Listed: surface energy, ionisation energy, electron affinity and minimum direct gap of 14 films with (010) faces, computed with PBEsol in Quantum ESPRESSO.

```
crystal,crystal structure,film,surface energy (J/m²),ionisation energy (eV),electron affinity (eV),minimum direct gap (eV)
In3SbAsP(010),Cm,6.5 Å,0.56,4.9,4.567,0.8
Ga2In2SbAs3(010),Cm,8.4 Å,0.45,4.9,3.935,0.9
HfSnO4(010),Cmmm,10.2 Å,1.36,7.0,5.657,1.4
AuBiO3(010),Ama2,6.6 Å,0.67,5.5,4.339,1.6
Ga5SbAs2P2(010),Cm,4.0 Å,0.56,5.3,3.720,1.7
YVPb2O6(010),Amm2,12.4 Å,0.61,6.2,4.142,2.2
Ba2LaTaO6(010),C2/m,6.1 Å,0.98,4.6,2.303,2.4
ZrTiPb2O6(010),Amm2,16.0 Å,0.80,5.5,3.101,2.4
LaCO(010),C2/m,5.9 Å,0.90,4.3,1.617,2.7
Mg2SnO4(010),Pbam,14.7 Å,1.06,6.7,3.716,3.1
ZrTiO4(010),P2/c,15.4 Å,0.70,7.9,4.811,3.3
CaH2(010),Pnma,3.5 Å,0.66,5.1,1.868,3.4
Y2HfSiO7(010),Cm,4.6 Å,1.31,4.8,1.589,3.5
KCSN(010),Pbcm,16.4 Å,0.18,5.9,1.920,4.1
```

Where the minimum direct gap is larger, the electron affinity is usually smaller. The trend is not followed by ZrTiO4(010) and Ga5SbAs2P2(010). The minimum direct gap of ZrTiO4(010) is larger (3.3 eV, against 1.7 eV for Ga5SbAs2P2(010)), while the electron affinity of ZrTiO4(010), at 4.811 eV, is larger than the 3.720 eV of Ga5SbAs2P2(010).

A mean minimum direct gap of 1.1 eV is found for the 3 crystals that contain arsenic, against 2.7 eV for the rest. At 4.1 eV, the minimum direct gap of KCSN(010) is the largest in the table. The smallest is that of In3SbAsP(010), at 0.8 eV.